# Distance to the site's neighbours and change in volume per atom of point defects in crystals that contain titanium

The table below lists the distance to the site's neighbours and change in volume per atom of 12 point defects in crystals that contain titanium. All values were calculated with PET-OMat-S+D3(BJ) in UPET 0.3.1.

| crystal | crystal structure | defect | mean distance to neighbours (Å) | change in volume (%) |
|---|---|---|---|---|
| TiSiO4 | F-43m | Al-doped, cell of 24 atoms | 1.748 | 2.74 |
| Ti5Pd3Si8 | Pm | Au-doped, cell of 32 atoms | 2.647 | 0.94 |
| Sr2ZrTiO6 | I4/m | 25% La | 2.819 | 0.34 |
| Ti2Pt2SiGe | P-4m2 | Au-doped, cell of 48 atoms | 2.590 | 0.27 |
| Hf3TiO8 | I-42m | Ta-doped, cell of 24 atoms | 1.943 | 0.14 |
| ZrTiSeS3 | P3m1 | Hf-doped, cell of 24 atoms | 2.523 | -0.07 |
| HfTiCl8 | P2 | V-doped, cell of 40 atoms | 2.344 | -0.25 |
| BaTiO3 | R3m | Fe-doped, cell of 35 atoms | 1.999 | -0.43 |
| TiPtSn | half-Heusler | V-doped, cell of 24 atoms | 2.646 | -0.53 |
| TiSiC2 | P3m1 | 12.5% V, +2% biaxial strain in the (0001) plane | 1.970 | -0.67 |
| Hf2TiS6 | C2/m | V-doped, cell of 36 atoms | 2.408 | -0.74 |
| TiSn3Se5S3 | P3m1 | Ga-doped, cell of 36 atoms | 2.561 | -1.49 |

The change in volume per atom does not follow the distance to the site's neighbours in any evident way. The 4 crystals that contain oxygen have a mean distance to the site's neighbours of 2.127 Å. For the others, the mean is 2.461 Å. The distance to the site's neighbours hardly separates Au-doped Ti2Pt2SiGe (2.590 Å) from Ga-doped TiSn3Se5S3 (2.561 Å). The change in volume per atom does, with 0.27 % against -1.49 %. The distance to the site's neighbours ranges from 1.748 Å for Al-doped TiSiO4 to 2.819 Å for Sr2ZrTiO6 with 25% La.